**Calculated ionisation energy and band gap of films with (010) faces**

The table lists the ionisation energy and band gap of 18 films with (010) faces. All values were calculated with r2SCAN in VASP.

```
crystal,crystal structure,film,ionisation energy (eV),band gap (eV)
AlGaO3(010),Cc,8.4 Å,7.401,3.7
ZrHfO4(010),Pc,15.1 Å,7.343,4.0
PbF2(010),Pnma,3.9 Å,7.117,5.3
AlGaS3(010),Cc,9.6 Å,6.646,2.5
Ag2SO4(010),Fddd,8.5 Å,6.392,1.7
MgZn2Se3(010),Imm2,12.2 Å,6.348,2.6
Zn2SnO4(010),Pbam,4.9 Å,6.317,2.2
AlGa4InN6(010),Cm,9.8 Å,6.228,2.1
Cd5HgS6(010),Cm,6.3 Å,5.978,1.9
GeSn2N4(010),P2_1/m,8.3 Å,5.868,0.4
Cd3Te2Se(010),Imm2,13.5 Å,5.624,1.5
Al2InSb2As(010),Cm,8.7 Å,5.116,1.2
In3SbAsP(010),Cm,8.7 Å,5.110,1.3
AlGaIn2Sb4(010),Cm,4.5 Å,5.103,1.4
Ga3Sb2P(010),Imm2,6.2 Å,5.067,0.3
CuAsS(010),Pnma,5.6 Å,5.007,1.1
InI(010),Cmcm,12.4 Å,4.874,1.9
Sc2GeTe3Se(010),Imm2,5.8 Å,4.775,0.7
```

AlGaO3(010) has the highest ionisation energy in the table, 7.401 eV. Sc2GeTe3Se(010) has the lowest, 4.775 eV. Crystals with a larger band gap mostly have a higher ionisation energy as well. An exception is InI(010). Its band gap of 1.9 eV is larger than the 0.4 eV of GeSn2N4(010). Its ionisation energy of 4.874 eV is lower than the 5.868 eV of GeSn2N4(010). A mean ionisation energy of 6.863 eV holds for the 4 crystals that contain oxygen. The other crystals have a mean ionisation energy of 5.633 eV.